The following 14 crystals of three elements were calculated with PET-OMat-S in UPET 0.3.1. The table gives their mean nearest-neighbour distance, shear modulus and transverse speed of sound. No calculation is needed for the mean atomic mass, which is fixed by the formula.

```
crystal    structure  mean nearest-neighbour distance (Å)  mean atomic mass (u)  shear modulus (GPa)  transverse speed of sound (km/s)
Al2PN          P-4m2                                 2.07                  24.7                   69                             5.027
TiNbCo4         Pmma                                 2.48                  62.8                  105                             3.535
AlCo5Si4      P4/mmm                                 2.39                  43.4                   50                             2.748
ZrMoH           Amm2                                 2.03                  62.7                   58                             2.738
Ga2MoB2         Imm2                                 2.04                  51.4                   48                             2.668
HfSnC2          P3m1                                 2.19                  80.3                   58                             2.646
Ru3WGe4           R3                                 2.46                  97.2                   69                             2.541
Mg3CdGe2       Pn-3m                                 2.80                  55.1                   25                             2.494
LiAlGe        P4/nmm                                 2.63                  35.5                   20                             2.491
Al3Ga4Sb7        R3m                                 2.69                  86.6                   29                             2.454
Ga5Sb4P          R3m                                 2.59                  86.7                   29                             2.401
CsLaS2          R-3m                                 3.09                  84.0                   20                             2.165
FePd6Pt         Cmcm                                 2.73                 111.2                   55                             2.105
Pb2SeS        P4/mmm                                 3.06                 131.4                   24                             1.792
```

Ranked by transverse speed of sound, the crystals largely follow the same ranking in shear modulus, but the match is not exact. One exception is Mg3CdGe2 compared with FePd6Pt. Its transverse speed of sound of 2.494 km/s exceeds the 2.105 km/s of FePd6Pt, while its shear modulus of 25 GPa is lower than the 55 GPa of FePd6Pt.

The tendency also fails for AlCo5Si4 relative to Ru3WGe4. The transverse speed of sound of AlCo5Si4 is higher (2.748 km/s compared with 2.541 km/s), whereas its shear modulus is lower, with 50 GPa compared with 69 GPa. Ru3WGe4 and Mg3CdGe2 have nearly the same transverse speed of sound (2.541 km/s and 2.494 km/s) but clearly different shear modulus (69 GPa and 25 GPa).